# Density of states near the Fermi level, surface energy and work function for films with (100) faces that contain nickel

We calculated the density of states near the Fermi level, surface energy and work function of 11 films with (100) faces that contain nickel with PBE, using VASP 6.6.1. The values are collected below.

```
crystal	crystal structure	film	DOS within 0.2 eV of the Fermi level (states/eV per atom)	surface energy (J/m²)	work function (eV)
TiNi(100)	Cmcm	11.2 Å	1.0	2.065	3.178
LaNi2SiSn(100)	I4mm	4.3 Å	0.7	1.089	3.653
ZrNiSi2(100)	Pmn2_1	9.7 Å	0.4	1.325	4.059
ZnAl2Ni(100)	P2_1/m	18.6 Å	0.4	1.120	4.120
NbAl2Ni(100)	I-4m2	5.7 Å	0.8	1.882	4.203
AlNiCu(100)	Imm2	5.5 Å	0.6	1.795	4.330
Ni2B(100)	I4/mcm	7.5 Å	0.7	2.601	4.356
NiCu2(100)	C2/m	11.4 Å	0.9	1.949	4.428
NiPtGe2(100)	Pmn2_1	7.3 Å	0.5	1.206	4.638
Fe5Ni(100)	Cmmm	8.1 Å	0.9	2.213	4.704
Ni4ReMo(100)	C2/m	15.3 Å	0.9	2.457	5.092
```

The surface energy mostly follows the density of states near the Fermi level. A crystal whose density of states near the Fermi level is higher usually also has a higher surface energy. An exception appears with NiCu2(100), whose density of states near the Fermi level of 0.9 states/eV per atom exceeds that of Ni2B(100) (0.7 states/eV per atom). Its surface energy, 1.949 J/m², is nevertheless lower than that of Ni2B(100), 2.601 J/m².